Using UPET 0.3.1 with PET-OMAD-S, we calculated the shear modulus and transverse speed of sound of 15 crystals of space group Cm, and the results are collected in the table.

| crystal | shear modulus (GPa) | transverse speed of sound (km/s) |
|---|---|---|
| Cd4TeS3 | 15.5 | 1.727 |
| In3Ag3TeSe5 | 24.7 | 1.835 |
| AlGaIn2As4 | 29.0 | 2.381 |
| Al2GaSb2P | 31.3 | 2.700 |
| AlGa3In2P6 | 37.8 | 3.026 |
| Si3Ge11 | 42.2 | 2.981 |
| Si2Ge2C | 66.2 | 3.930 |
| TaAgW3 | 75.4 | 2.089 |
| B4Sb2AsP | 90.7 | 4.081 |
| InB4P5 | 92.9 | 4.929 |
| WMoAs2P2 | 101.5 | 3.413 |
| YScB4N6 | 103.6 | 4.816 |
| Ta5NbN3 | 122.5 | 2.893 |
| TaVWP3 | 123.7 | 3.537 |
| AlB3N4 | 212.7 | 7.890 |

Crystals with a higher transverse speed of sound mostly have a higher shear modulus as well, though not without exceptions. For Si2Ge2C (transverse speed of sound 3.930 km/s, shear modulus 66.2 GPa) and Ta5NbN3 (transverse speed of sound 2.893 km/s, shear modulus 122.5 GPa), the tendency fails: the higher transverse speed of sound belongs to Si2Ge2C, yet its shear modulus is lower. The 3 crystals that contain nitrogen have a mean shear modulus of 146.3 GPa, the others one of 60.9 GPa.